Overview of effective hole mass, mean nearest-neighbour distance and effective electron mass in crystals that contain aluminium

This table collects 18 crystals that contain aluminium. Their effective hole mass, mean nearest-neighbour distance and effective electron mass were calculated with VASP 6.6.1 at the r2SCAN level.

```
crystal             hole mass (mₑ)  mean nearest-neighbour distance (Å)  electron mass (mₑ)
LaScAl2O6 (Imm2)              1.13                                 1.96                 1.6
AlIn2AsN4 (I-4)               1.44                                 2.00                 0.6
Li3AlGa2O6 (P-31m)            1.22                                 1.99                 0.5
BeAl2C2 (P-3m1)               0.50                                 2.02                 0.4
Sc5Al3N8 (R-3m)               0.45                                 2.15                 0.4
Y3AlInN5 (Imm2)               0.52                                 2.29                 0.4
Al7Sb2As2P3 (R3m)             0.28                                 2.44                 0.3
Al4Ga2As3P3 (Pm)              0.27                                 2.39                 0.3
Al4CdAs4Te (R3m)              0.39                                 2.50                 0.3
Al7As6P (R3m)                 0.29                                 2.44                 0.3
AlGa4As3P2 (Cm)               0.21                                 2.39                 0.3
Al2GaInP4 (Pm)                0.40                                 2.38                 0.3
ScAl2GaN4 (P4/mmm)            0.36                                 2.04                 0.3
InAlN2 (C2/m)                 0.59                                 2.13                 0.2
ScAl2In3N6 (P2/m)             0.52                                 2.17                 0.2
Al3GaIn6P10 (C2)              0.26                                 2.46                 0.2
AlInAsP (Cm)                  0.29                                 2.44                 0.2
AlGa4As4P (Imm2)              0.19                                 2.42                 0.1
```

If you sort by mean nearest-neighbour distance, Al4CdAs4Te comes out on top with 2.50 Å, while LaScAl2O6 sits at the bottom with 1.96 Å. The mean nearest-neighbour distance mostly runs against the effective hole mass: when the effective hole mass is larger, the mean nearest-neighbour distance is usually smaller. An example that goes the other way: the effective hole mass of Al4CdAs4Te (0.39 mₑ) is larger than that of AlGa4As3P2 (0.21 mₑ), and still Al4CdAs4Te has a larger mean nearest-neighbour distance, 2.50 Å compared with 2.39 Å.